## Results for crystals of space group C2/m: formation energy, maximum atomic spin moment and mean nearest-neighbour distance

Calculations with PBE in VASP 6.6.1 were made for 7 crystals of space group C2/m, and the formation energy, maximum atomic spin moment and mean nearest-neighbour distance obtained from them are listed below.

| crystal | formation energy (eV/atom) | max. spin moment of an atom (μB) | mean nearest-neighbour distance (Å) |
|---|---|---|---|
| MnFeS2O8 | -1.3408 | 4.5 | 1.5840 |
| Co2NiPdPt2 | -0.0539 | 1.9 | 2.6316 |
| CuSnO3 | -1.0996 | 0.6 | 1.9935 |
| MnPtS2 | -0.3559 | 4.2 | 2.3943 |
| Ni5Pd | 0.0389 | 0.7 | 2.4858 |
| CoTc | 0.0451 | 0.3 | 2.5313 |
| Fe7Co | -0.0121 | 2.4 | 2.4537 |

Crystals with a higher formation energy tended to have a larger mean nearest-neighbour distance as well. This did not hold for Ni5Pd and Co2NiPdPt2. The formation energy of Ni5Pd was higher (0.0389 eV/atom against -0.0539 eV/atom), while its mean nearest-neighbour distance was smaller (2.4858 Å against 2.6316 Å).